### Values of density, mean nearest-neighbour distance and formation energy in crystals of space group Amm2

Using VASP and PBEsol, we obtained the density, mean nearest-neighbour distance and formation energy of 10 crystals of space group Amm2, listed in the table that follows. The mean atomic mass is not produced by the calculations but is fixed by the formula. It should be kept in mind that calculations like these do not show whether each of these crystals can be made, and some have so far existed only on paper.

```
crystal        mean atomic mass (u)  density (g/cm³)  mean nearest-neighbour distance (Å)  formation energy (eV/atom)
Zr3Ti5N4                       47.4             5.86                                2.108                       -1.42
MgCd3Se2S2                     72.9             4.68                                2.525                       -0.76
Sn2Pb4TeSe4S                  128.5             7.53                                2.945                       -0.45
Ta2NbP3                        91.3             9.77                                2.520                       -1.04
MgCd                           68.4             5.52                                3.023                       -0.10
Ca2GaIn                        66.2             4.10                                3.026                       -0.47
Pd2Pt3RuSi3                   109.3            12.77                                2.416                       -0.65
CuAg6Pt7                      148.3            16.03                                2.736                       -0.02
Ti2TaNi2PdGe3                  79.8             9.33                                2.452                       -0.63
ScPb2BiO6                      76.4             8.72                                2.127                       -1.66
```

Crystals with a higher formation energy mostly show a larger mean nearest-neighbour distance too, although not every pair need follow this. The trend does not hold for CuAg6Pt7 and Ca2GaIn. Although the formation energy of CuAg6Pt7 is higher (-0.02 eV/atom versus -0.47 eV/atom), its mean nearest-neighbour distance (2.736 Å) is smaller than that of Ca2GaIn (3.026 Å). Ca2GaIn has the largest mean nearest-neighbour distance in the table, at 3.026 Å, and Zr3Ti5N4 has the smallest mean nearest-neighbour distance, at 2.108 Å.